### Table of band gap and effective hole mass for crystals that contain arsenic

The table lists 6 crystals that contain arsenic together with their band gap and effective hole mass, as calculated with LDA in GPAW. The crystal structures were relaxed beforehand with r2SCAN. The mean atomic mass is not a calculated result. It follows directly from the formula.

| crystal | structure | mean atomic mass (u) | band gap (eV) | hole mass (mₑ) |
|---|---|---|---|---|
| Li7TaAs4 | C2/c | 44.1 | 1.6 | 1.0 |
| Al4AsP3 | Amm2 | 34.5 | 1.3 | 0.3 |
| Al4Ga2As3P3 | Pm | 47.1 | 1.2 | 0.2 |
| Al2Ga4As3P3 | Pm | 54.2 | 1.1 | 0.2 |
| Al2GaCd3As3Se3 | Cm | 76.9 | 0.6 | 0.1 |
| AlGa4As5 | R3m | 68.0 | 0.5 | 0.1 |

As a rough rule here, the larger the effective hole mass, the larger the band gap. At the top end of the band gap column is Li7TaAs4 (1.6 eV), and at the bottom end is AlGa4As5 (0.5 eV).